For 16 nitrogen vacancies, the maximum gap near the Fermi level and maximum atomic spin moment were calculated with r2SCAN using GPAW. The results are given in the table.

```
crystal	crystal structure	defect	max. gap near the Fermi level (eV)	max. spin moment of an atom (μB)
AlN	wurtzite	N vacancy, cell of 35 atoms	3.015	0.1
NaNO2	Imm2	N vacancy, cell of 31 atoms	1.093	0.3
Mg2SiSnN4	Pc	N vacancy (site 1 of 4), cell of 31 atoms	1.156	0.1
Al3AsPN	Imm2	N vacancy, cell of 29 atoms	0.311	0.0
Ge2SiN4	I-42d	N vacancy, cell of 27 atoms	0.982	0.2
Si3N4	P6_3/m	N vacancy (site 2 of 2), cell of 27 atoms	2.553	0.1
Si2N2O	Cmc2_1	N vacancy, cell of 29 atoms	1.867	0.2
BaC2S2N2	C2/c	N vacancy, cell of 27 atoms	2.317	0.2
SiGeN2O	Cc	N vacancy (next to 2 Ge and 1 Si), cell of 29 atoms	1.344	0.2
Si4GeSnN8	Pm	N vacancy (site 7 of 8), cell of 27 atoms	1.377	0.2
Zr3Si3N8	R3	N vacancy (next to 2 Si), cell of 27 atoms	0.660	0.1
Zn4Si3GeN8	P1	N vacancy (site 2 of 8), cell of 31 atoms	1.740	0.2
Al5InN6	R3	N vacancy (site 4 of 4), cell of 23 atoms	2.454	0.1
Si2GeN4	P1	N vacancy (site 6 of 16), cell of 27 atoms	1.149	0.2
NaSi2N3	Cmc2_1	N vacancy (5-fold site), cell of 35 atoms	1.728	0.2
AlBN2	P3m1	N vacancy (next to 1 B), cell of 35 atoms	2.667	0.1
```

The data give no indication of a systematic dependence of the maximum gap near the Fermi level on the maximum atomic spin moment.